Crystals that contain nitrogen, calculated density of states near the Fermi level and Fermi velocity

For 7 crystals that contain nitrogen, the density of states near the Fermi level and Fermi velocity were calculated at the PW91 level in FLEUR MaX-R8.1. The results are tabulated below. The crystal structures had been relaxed with PBE beforehand. Unlike the other columns, the mean atomic mass came directly from the composition.

```
crystal  structure  DOS within 0.2 eV of the Fermi level (states/eV per atom)  mean Fermi velocity (×10⁵ m/s)  mean atomic mass (u)
FeN      rock salt                                                       1.31                           2.839                 34.93
MoN      NiAs type                                                       0.48                           6.825                 54.98
AlFeAsN       P3m1                                                       0.81                           2.955                 42.94
TaWN2         Pmm2                                                       0.40                           5.017                 98.20
ZrN      NiAs type                                                       0.28                           4.565                 52.62
TaWN2         Imm2                                                       0.36                           5.330                 98.20
CrN        WC type                                                       0.71                           3.284                 33.00
```

FeN came out with the highest density of states near the Fermi level, 1.31 states/eV per atom. At the other end, ZrN gave 0.28 states/eV per atom. Crystals with a higher Fermi velocity generally had a lower density of states near the Fermi level. The trend did not hold for MoN compared with ZrN. Although MoN had the higher Fermi velocity (6.825 ×10⁵ m/s versus 4.565 ×10⁵ m/s), its density of states near the Fermi level (0.48 states/eV per atom) was higher than that of ZrN (0.28 states/eV per atom).